Using PBEsol in the unnamed code, we computed the band gap and mean nearest-neighbour distance of 12 films that contain selenium. The table summarizes these results.

\begin{tabular}{lrrrr}
\hline
crystal & crystal structure & film & band gap (eV) & mean nearest-neighbour distance (Å) \\
\hline
Mg4Se3S(11-20) & P-6m2 & 6.7 Å & 2.338 & 2.516 \\
MgCd5SeS5(10-10) & P31m & 18.6 Å & 1.604 & 2.483 \\
ZnCd4Te4Se(100) & I-4m2 & 9.0 Å & 1.347 & 2.669 \\
Sc2Ge2Te4Se(010) & Cm & 8.6 Å & 0.793 & 2.704 \\
Zr5Si5Se4O16(001) & – & 13 Å, Se at the surface & 0.418 & 1.817 \\
Ag2SnTe2Se(010) & Cmc2\_1 & 13.4 Å & 0.320 & 2.639 \\
Cd3SeS2(11-20) & P-3m1 & 7.7 Å & 0.185 & 2.561 \\
AgSbSe(010) & Pnma & 8.6 Å & 0.000 & 2.568 \\
RuTeSe(010) & Pmn2\_1 & 6.2 Å & 0.000 & 2.431 \\
V4SeO7(110) & – & 13 Å, Se at the surface & 0.000 & 1.915 \\
TlCu2Se2(100) & I4/mmm & 3.8 Å & 0.000 & 2.454 \\
CdSe(110) & rock salt & 8.0 Å & 0.000 & 2.653 \\
\hline
\end{tabular}

We find no clear trend between the mean nearest-neighbour distance and the band gap. For the 3 crystals that contain sulfur, the band gap averages 1.376 eV. For the others, it averages 0.320 eV.